This file covers 11 point defects in crystals that contain nickel. Their outward shift of the neighbours, defect formation energy and density of states near the Fermi level are results of calculations with PBEsol in the unnamed code, not measured values.

| crystal | crystal structure | defect | mean outward shift of neighbours (Å) | defect formation energy (eV) | DOS within 0.4 eV of the Fermi level (states/eV per atom) |
|---|---|---|---|---|---|
| Ni3PdSi4 | Pm | Si-on-Ni antisite (site 3 of 3), cell of 32 atoms | 0.06 | 2.579 | 0.33 |
| Ti2NiPtSi2 | Pmn2_1 | Pt-on-Ti antisite (11-fold site), cell of 24 atoms | 0.01 | 1.666 | 0.59 |
| Mg3HfNi8 | R3m | Ni vacancy (site 2 of 4), cell of 35 atoms | -0.01 | 1.644 | 0.89 |
| AlNiCu2 | F-43m | Cu vacancy (next to 4 Cu and 4 Ni), cell of 31 atoms | -0.09 | 1.322 | 0.43 |
| MnNiP | P-62m | Ni vacancy, cell of 26 atoms | -0.09 | 1.164 | 0.68 |
| In2Ni9Sb | P4/mmm | In-on-Ni antisite (site 4 of 4), cell of 48 atoms | 0.08 | 0.785 | 0.92 |
| La2InNi2 | P4/mbm | Ni vacancy, cell of 29 atoms | 0.04 | 0.430 | 0.74 |
| TiAl2NiCu4 | Pmmm | Ni-on-Ti antisite, cell of 32 atoms | -0.03 | 0.113 | 0.54 |
| FeCoNi6 | P4/mmm | Co-on-Ni antisite (next to 4 Fe and 8 Ni), cell of 32 atoms | 0.00 | 0.019 | 1.13 |
| Al6Co3NiRu2 | Pmmm | Ni-on-Ru antisite, cell of 24 atoms | 0.00 | -0.024 | 0.43 |
| FeNi4Pd2Pt | P4mm | Fe-on-Ni antisite (next to 4 Ni, 4 Pd and 4 Pt), cell of 32 atoms | 0.00 | -0.265 | 1.15 |

Separating the 3 crystals that contain aluminium from the others gives mean values of the outward shift of the neighbours of -0.04 Å and 0.01 Å, respectively. The values of the outward shift of the neighbours and of the density of states near the Fermi level appear unrelated across these crystals. Only neutral defects are included, and the energies assume that atoms are exchanged with the pure elements.